The table lists the maximum gap near the Fermi level, distance to the site's neighbours and change in volume per atom of 8 point defects in crystals that contain silicon, calculated with PBEsol in VASP.

```
crystal  crystal structure                      defect  max. gap near the Fermi level (eV)  mean distance to neighbours (Å)  change in volume (%)
SiO2                 I-4m2                      20% Ag                                4.42                           1.9900                14.405
Si3N4               P6_3/m                    16.7% Al                                4.03                           1.8261                 3.375
SiGe5N8                 Pm                      20% Al                                2.60                           1.8559                 0.735
HfSiO4                Cmmm  Ga-doped, cell of 24 atoms                                2.11                           2.0348                 2.981
HfSiC2                P3m1                     5.56% P                                1.03                           2.4102                 2.913
SiC                   P3m1                        5% B                                1.03                           1.9467                 1.084
Si4SnC5                R3m                       20% N                                0.83                           1.9099                -0.929
Ru2Si3               P-4c2                    12.5% Co                                0.55                           2.3540                -1.679
```

Among these crystals, the maximum gap near the Fermi level reached its maximum of 4.42 eV for SiO2 with 20% Ag and its minimum of 0.55 eV for Ru2Si3 with 12.5% Co. Crystals with a larger maximum gap near the Fermi level generally had a larger change in volume per atom, although the trend was not strict. An exception was SiGe5N8 with 20% Al, whose maximum gap near the Fermi level of 2.60 eV exceeded the 1.03 eV of HfSiC2 with 5.56% P, while its change in volume per atom of 0.735 % was smaller than the 2.913 % of HfSiC2 with 5.56% P. A mean maximum gap near the Fermi level of 0.96 eV was found for the 3 crystals that contain carbon, against 2.74 eV for the others.